**Calculated elastic constant C13 and density of crystals of space group I-4m2 that contain arsenic**

We consider 10 crystals of space group I-4m2 that contain arsenic. Their elastic constant C13 and density, given in the table, are results of PET-OMAD-S calculations carried out in UPET. It should be kept in mind that the mean atomic mass follows from the formula alone and is not a computed result.

| crystal | mean atomic mass (u) | C13 (GPa) | density (g/cm³) |
|---|---|---|---|
| Al2GaSbAs2 | 66 | 44.9 | 4.40 |
| Al3As2N | 41 | 71.8 | 3.82 |
| GaIn2As3 | 87 | 44.0 | 5.50 |
| Ga5SbAs4 | 77 | 42.9 | 5.37 |
| Al3SbAs2 | 59 | 46.3 | 3.92 |
| AlIn2As2N | 70 | 59.6 | 5.36 |
| In7SbAs6 | 98 | 40.5 | 5.60 |
| Al2Ga2InAs5 | 68 | 48.4 | 4.75 |
| GaIn4SbAs4 | 95 | 42.0 | 5.58 |
| AlIn2As3 | 80 | 45.6 | 5.06 |

On the whole, crystals with a higher elastic constant C13 have a lower mean atomic mass. The tendency does not hold in every case. Compare AlIn2As2N and Al2GaSbAs2: the former has the higher elastic constant C13 (59.6 GPa against 44.9 GPa), but its mean atomic mass is higher (70 u against 66 u). Averaged over the 5 crystals that contain antimony, the elastic constant C13 is 43.3 GPa. For the remaining crystals the mean is 53.9 GPa.